For 11 crystals that contain sodium, band gaps were calculated with revPBE in SIESTA. The table sums up what came out. The geometries were taken as relaxed with PBEsol, a different method from the one used for these results. The average atomic mass needs no calculation of this kind, since the formula fixes it.

\begin{tabular}{lrr}
\hline
crystal & band gap (eV) & mean atomic mass (u) \\
\hline
Na4Au3 (Cmmm) & 0.0 & 98 \\
NaScCdHg (P4mm) & 0.0 & 95 \\
NaBiS2 (I4\_1/amd) & 0.8 & 74 \\
NaLiTaNbO6 (R3) & 4.2 & 40 \\
NaYGe2O6 (P4/mmm) & 1.0 & 35 \\
Na2MnCl4 (Pbam) & 2.1 & 35 \\
NaLiNb2O6 (R3) & 4.0 & 31 \\
NaLiAsPN4 (I-4) & 4.1 & 24 \\
NaLiCr2F8 (Immm) & 1.5 & 24 \\
NaAlO2 (R-3m) & 5.1 & 20 \\
NaAgB2H8 (P3m1) & 3.8 & 13 \\
\hline
\end{tabular}

In most cases a higher mean atomic mass goes along with a smaller band gap. Compare NaLiTaNbO6 with NaLiCr2F8: NaLiTaNbO6 has the higher mean atomic mass, 40 u against 24 u, and still its band gap is larger, 4.2 eV against 1.5 eV. Crystals that contain oxygen (4 of them) average 3.6 eV in band gap, compared with 1.8 eV for the remainder. Band gaps from revPBE usually come out smaller than measured ones.